# Computed minimum direct gaps of crystals that contain sulfur

Calculations with GPAW at the PBE+D3(BJ) level supply the minimum direct gaps of the 18 crystals that contain sulfur assembled in the table. Before these calculations, all structures were relaxed using PBEsol. Unlike the other entries, the mean atomic mass is taken from the formula rather than from the calculations.

| crystal | structure | mean atomic mass (u) | minimum direct gap (eV) |
|---|---|---|---|
| Cd2SeS | P3m1 | 84.0 | 0.79 |
| Cd2SeS | R3m | 84.0 | 0.76 |
| CdHgSnS4 | I-4 | 80.0 | 1.04 |
| ZnCd7S8 | P3m1 | 69.3 | 1.23 |
| Zn3Se2S | P3m1 | 64.4 | 1.45 |
| Zn3Se2S | Cmc2_1 | 64.4 | 1.69 |
| SnS2 | Fd-3m | 60.9 | 1.27 |
| Zn6CdHgS8 | P3m1 | 60.1 | 0.91 |
| Zn3SeS2 | Imm2 | 56.5 | 1.82 |
| Zn3SeS2 | P3m1 | 56.5 | 1.59 |
| MgZnCd2S4 | Cm | 55.3 | 1.72 |
| AlGaIn2S6 | Cm | 51.9 | 1.66 |
| ZnS | wurtzite | 48.7 | 2.28 |
| LiInS2 | Pmmm | 46.5 | 0.25 |
| Zn3As2S2Cl8 | C2/m | 46.2 | 2.40 |
| Mg2Zn3CdS6 | P3m1 | 45.8 | 1.83 |
| LiGaS2 | R3m | 35.2 | 0.82 |
| LiAlS2 | Pmmm | 24.5 | 0.67 |

No consistent connection between the minimum direct gap and the mean atomic mass emerges from these data. A mean minimum direct gap of 0.58 eV is found for the 3 crystals that contain lithium, whereas the others reach an average of 1.50 eV. Of the crystals in the table, Zn3As2S2Cl8 has the largest minimum direct gap, at 2.40 eV, while LiInS2 has the smallest, at 0.25 eV.

Calculations of this kind do not show whether all of these crystals can be made, and some of them exist only on paper.